Table of volume per atom, estimated Vickers hardness and bulk modulus for crystals that contain phosphorus

We calculated the volume per atom, estimated Vickers hardness and bulk modulus of 12 crystals that contain phosphorus. The method was PET-OMat-S. The program was UPET 0.3.1. The results are collected in the table below.

| crystal | structure | volume per atom (Å³) | estimated Vickers hardness (GPa) | bulk modulus (GPa) |
|---|---|---|---|---|
| B3P2N | Imm2 | 9.7 | 27.56 | 191.20 |
| AlGa2P2N | Imm2 | 17.1 | 9.14 | 97.32 |
| Al2AsP | P-4m2 | 22.2 | 6.43 | 73.84 |
| Al3GaIn2P6 | Cm | 22.6 | 6.02 | 72.25 |
| Al3As2P | I-4m2 | 22.6 | 6.32 | 71.93 |
| AlGa2As2P | I-4m2 | 22.7 | 6.22 | 66.43 |
| Al2Ga3As4P | Cm | 23.1 | 6.14 | 65.41 |
| Ga3In4AsP6 | R3m | 24.5 | 5.24 | 61.71 |
| Al2In2SbAsP2 | Pmm2 | 26.3 | 4.70 | 57.48 |
| Ga4SbAs2P | Pmm2 | 24.5 | 5.57 | 57.36 |
| Al6Sb4AsP | Pm | 27.3 | 4.67 | 55.17 |
| In6As5P | Cm | 29.1 | 4.07 | 49.20 |

There is a tendency in the table. Crystals with a higher bulk modulus generally show a smaller volume per atom. It holds for most crystals, but not necessarily for all. The trend has exceptions, and Al2In2SbAsP2 and Ga4SbAs2P are one example. Al2In2SbAsP2 has a higher bulk modulus than Ga4SbAs2P (57.48 GPa versus 57.36 GPa). Still, the volume per atom of Al2In2SbAsP2 is larger (26.3 Å³ versus 24.5 Å³). Take the 9 crystals that contain arsenic. Their bulk modulus averages 62.06 GPa. The other crystals average 120.26 GPa. Let us start with the bulk modulus. B3P2N has the highest bulk modulus in the table, at 191.20 GPa. In6As5P has the lowest, at 49.20 GPa.